We calculated the effective hole mass and band gap of 15 crystals that contain silicon with mBJ, using VASP, and collected the results in the table below. The geometries come from an earlier relaxation with PBEsol.

| crystal | hole mass (mₑ) | band gap (eV) |
|---|---|---|
| MgSiO3 (Pnma) | 1.732 | 7.27 |
| ScTaSiGeO8 (I-4m2) | 3.673 | 5.25 |
| SiGeO4 (I-4m2) | 2.829 | 5.05 |
| Hf2SiGeO8 (Cmm2) | 2.422 | 4.72 |
| ZrSi2SnO8 (I-4m2) | 2.801 | 4.49 |
| HfTiSiGeO8 (I-4m2) | 3.073 | 3.64 |
| Zr3SiO8 (C2/m) | 3.073 | 3.54 |
| Hf2SiPbO8 (I-4m2) | 1.605 | 3.43 |
| Zr2HfSiO8 (P-4m2) | 1.570 | 3.24 |
| SiSn3O8 (C2/m) | 1.948 | 2.83 |
| MnSiN2 (Pna2_1) | 1.545 | 2.56 |
| Si2GeSn3N8 (Imm2) | 0.944 | 1.91 |
| HfSiC2 (P6_3mc) | 0.630 | 1.74 |
| SiGe11 (Cm) | 0.126 | 0.85 |
| Si9Sn (Imm2) | 0.315 | 0.72 |

As a rule of thumb for this table, the larger the effective hole mass, the larger the band gap, although the trend is not strict. The trend does not hold for Zr3SiO8 and MgSiO3. The effective hole mass is 3.073 mₑ for Zr3SiO8 and 1.732 mₑ for MgSiO3, while the band gap is 3.54 eV for Zr3SiO8, which is smaller than the 7.27 eV of MgSiO3. Of all the crystals listed, MgSiO3 has the largest band gap at 7.27 eV, while Si9Sn has the smallest at 0.72 eV.